The table below lists ionisation energy, electron affinity and minimum direct gap for 17 films that contain antimony, calculated with LDA in CP2K. Before these calculations, all structures were relaxed with PBEsol.

\begin{tabular}{lrrrrr}
\hline
crystal & crystal structure & film & ionisation energy (eV) & electron affinity (eV) & minimum direct gap (eV) \\
\hline
AlGa2InSb4(11-20) & P3m1 & 11.0 Å & 4.9 & 4.051 & 0.969 \\
CaAgSb(010) & Pnma & 6.8 Å & 4.5 & 4.128 & 0.330 \\
Sb4Te3Se3(010) & C2/m & 4.1 Å & 4.8 & 3.760 & 1.003 \\
InAlSb2(11-20) & P3m1 & 11.2 Å & 5.0 & 4.099 & 1.105 \\
GaInSb2(11-20) & P3m1 & 6.7 Å & 5.0 & 4.584 & 0.901 \\
In5SbAs4(11-20) & R3m & 4.4 Å & 5.1 & 3.777 & 1.565 \\
GaInSbAs(11-20) & P3m1 & 4.3 Å & 5.3 & 3.937 & 1.388 \\
GaAlSb2(11-20) & R3m & 4.3 Å & 5.1 & 3.961 & 1.367 \\
Al2Ga2InSb5(11-20) & R3m & 4.4 Å & 5.1 & 3.936 & 1.363 \\
Al3In2Sb5(11-20) & R3m & 8.9 Å & 4.9 & 4.186 & 1.141 \\
AlGa2SbAs2(100) & Pmn2\_1 & 8.2 Å & 5.0 & 4.168 & 1.020 \\
In3Sb2P(010) & Imm2 & 13.4 Å & 4.7 & 4.400 & 0.281 \\
In3SbP2(100) & I-4m2 & 8.6 Å & 4.9 & 4.249 & 0.623 \\
AlIn2Sb2P(010) & Cm & 8.8 Å & 5.1 & 4.133 & 1.123 \\
GaInSbP(11-20) & P3m1 & 8.4 Å & 5.1 & 4.050 & 1.159 \\
K3Sb(0001) & P6\_3/mmc & 10.7 Å & 2.6 & 2.050 & 0.566 \\
Tl2BiSbSe4(010) & C2/m & 8.4 Å & 4.8 & 3.818 & 1.121 \\
\hline
\end{tabular}

In5SbAs4(11-20) has the largest minimum direct gap here, at 1.565 eV, and In3Sb2P(010) the smallest, at 0.281 eV. In most pairs of crystals, the one with the higher ionisation energy also has the larger minimum direct gap. Compare GaInSb2(11-20) and Tl2BiSbSe4(010): ionisation energy 5.0 eV and 4.8 eV, minimum direct gap 0.901 eV and 1.121 eV. Here the crystal with the higher ionisation energy has the smaller minimum direct gap, against the trend.